Table of density, shear modulus and Debye temperature: crystals that contain silicon

The table below lists the density, shear modulus and Debye temperature of 17 crystals that contain silicon, all calculated with SevenNet-l3i5 in SevenNet 0.13.0.

\begin{tabular}{lrrrr}
\hline
crystal & structure & density (g/cm³) & shear modulus (GPa) & elastic Debye temperature (K) \\
\hline
HfSi2SnO8 & P-1 & 6.6 & 119 & 651.02 \\
Mg2SiGeO6 & Cc & 3.5 & 52 & 563.45 \\
Hf2SiSnO8 & P-1 & 7.7 & 103 & 541.12 \\
Mg2SiSnO6 & Cm & 4.0 & 43 & 473.31 \\
Co6Si5Ge & Pmm2 & 6.9 & 62 & 444.26 \\
Hf3SiGe2N8 & C2/m & 8.4 & 70 & 425.68 \\
Nb3Co3Si2Ge & P-6 & 7.8 & 72 & 423.84 \\
TaNbSiC & R3m & 9.3 & 81 & 408.07 \\
Hf4SiGeN8 & C2/m & 9.1 & 71 & 406.83 \\
Ni3IrSi4 & Pmc2\_1 & 7.7 & 50 & 362.56 \\
YCu2SiGe & I4mm & 6.4 & 47 & 353.47 \\
Y2Si2S7 & C2/m & 2.8 & 22 & 322.76 \\
ZrW2Si2 & I4/mmm & 9.9 & 52 & 297.52 \\
HfSi5Ge6 & Cm & 4.9 & 25 & 272.07 \\
SnSiO4 & C222\_1 & 3.3 & 16 & 270.62 \\
Zr3Mn3Ir3Si2Ge & Imm2 & 10.8 & 34 & 245.21 \\
HfRuSi & half-Heusler & 9.3 & 20 & 189.84 \\
\hline
\end{tabular}

The Debye temperature spans from 189.84 K for HfRuSi up to 651.02 K for HfSi2SnO8. On the whole, Debye temperature and shear modulus rise together here: a higher Debye temperature usually comes with a higher shear modulus. The trend does not hold for Mg2SiGeO6 and TaNbSiC. Mg2SiGeO6 has a higher Debye temperature than TaNbSiC (563.45 K and 408.07 K). Its shear modulus of 52 GPa is still lower than the 81 GPa of TaNbSiC. A further case is Mg2SiSnO6 compared with Hf4SiGeN8. Here Mg2SiSnO6 has the higher Debye temperature, 473.31 K against 406.83 K, and still its shear modulus (43 GPa) is lower than that of Hf4SiGeN8 (71 GPa). Of the crystals in the table, 5 contain oxygen. Their mean Debye temperature is 499.90 K, while the rest average 346.01 K. Whether every crystal here can be made is beyond what these calculations show. Some exist only as computed structures.